# Point defects in crystals that contain tin: maximum gap near the Fermi level, distance to the site's neighbours and change in volume per atom

Below are the maximum gap near the Fermi level, distance to the site's neighbours and change in volume per atom of 11 point defects in crystals that contain tin. They were calculated with r2SCAN+rVV10. The program was the unnamed code.

| crystal | crystal structure | defect | max. gap near the Fermi level (eV) | mean distance to neighbours (Å) | change in volume (%) |
|---|---|---|---|---|---|
| CdAg2SnSeS3 | Cm | 16.7% Cl | 0.3 | 2.771 | 2.1 |
| MgZnGeSnO6 | R3 | Cd-doped, cell of 40 atoms | 3.0 | 2.138 | 2.0 |
| Si2Ge3SnN8 | Pm | O-doped, cell of 28 atoms | 1.9 | 1.914 | 1.7 |
| SrSnB2O6 | R-3 | In-doped, cell of 40 atoms | 4.4 | 2.138 | 1.1 |
| BeSnAs2 | I-42d | 10% In | 1.0 | 2.613 | -0.2 |
| Cu2ZnSnSe4 | I-4 | Cd-doped, cell of 32 atoms | 0.3 | 2.608 | -0.4 |
| SnS | Pnma | Be-doped, cell of 32 atoms | 1.0 | 2.038 | -0.6 |
| Si2Ge3Sn | Cm | P-doped, cell of 36 atoms | 0.3 | 2.376 | -0.8 |
| ZnSnP2 | I-42d | Pd-doped, cell of 32 atoms | 0.7 | 2.332 | -2.1 |
| SnS2 | CdI2 type | Ru-doped, cell of 27 atoms | 1.0 | 2.400 | -2.2 |
| Ca2SnO4 | Pbam | Si-doped, cell of 28 atoms | 3.4 | 1.880 | -3.8 |

In most cases, the crystal with the larger distance to the site's neighbours has the smaller maximum gap near the Fermi level. Compare BeSnAs2 with 10% In with P-doped Si2Ge3Sn. The distance to the site's neighbours is larger for BeSnAs2 with 10% In (2.613 Å against 2.376 Å). The maximum gap near the Fermi level is larger for BeSnAs2 with 10% In (1.0 eV against 0.3 eV). This runs against the tendency.